Below are band gap, surface energy and ionisation energy for 15 films with (101) faces. These are calculated values, obtained with r2SCAN in the unnamed code.

| crystal | crystal structure | film | band gap (eV) | surface energy (J/m²) | ionisation energy (eV) |
|---|---|---|---|---|---|
| BaAlGeF(101) | P4/nmm | 7.7 Å | 0.15 | 0.705 | 2.176 |
| Mg4SiGe(101) | P4/mmm | 3.6 Å | 1.08 | 0.700 | 3.617 |
| Sr3Al2O6(101) | I4/mmm | 11.0 Å | 2.82 | 1.038 | 4.587 |
| Bi2TeO2(101) | I4/mmm | 3.8 Å | 1.09 | 0.384 | 4.677 |
| LaNbO4(101) | I4_1/a | 9.7 Å | 4.57 | 1.029 | 5.520 |
| ZrSO(101) | P4/nmm | 9.3 Å | 1.66 | 1.419 | 5.599 |
| SrAlGaSe4(101) | P4/nbm | 9.6 Å | 2.41 | 0.602 | 5.960 |
| CaWO4(101) | I4_1/a | 9.5 Å | 4.82 | 0.696 | 6.377 |
| HfGeO4(101) | I4_1/a | 8.8 Å | 4.00 | 1.796 | 6.444 |
| ScVO4(101) | I4_1/a | 8.8 Å | 3.03 | 0.938 | 6.747 |
| ZrO2(101) | P4_2/nmc | 8.8 Å | 4.20 | 1.252 | 7.056 |
| BeO(101) | P4_2/mnm | 11.6 Å | 6.27 | 1.840 | 7.500 |
| TiO2(101) | I4_1/amd | 7.0 Å | 3.23 | 0.604 | 7.969 |
| SiO2(101) | P4_12_12 | 8.2 Å | 6.18 | 1.197 | 8.982 |
| CO2(101) | P4_12_12 | 9.9 Å | 5.48 | -0.107 | 9.821 |

Of all crystals listed, CO2(101) has the highest ionisation energy (9.821 eV) and BaAlGeF(101) the lowest (2.176 eV). Crystals with a larger band gap mostly have a higher ionisation energy as well. LaNbO4(101) and ScVO4(101) go against this tendency. LaNbO4(101) has the larger band gap of the two (4.57 eV against 3.03 eV). Yet its ionisation energy is lower: 5.520 eV against 6.747 eV.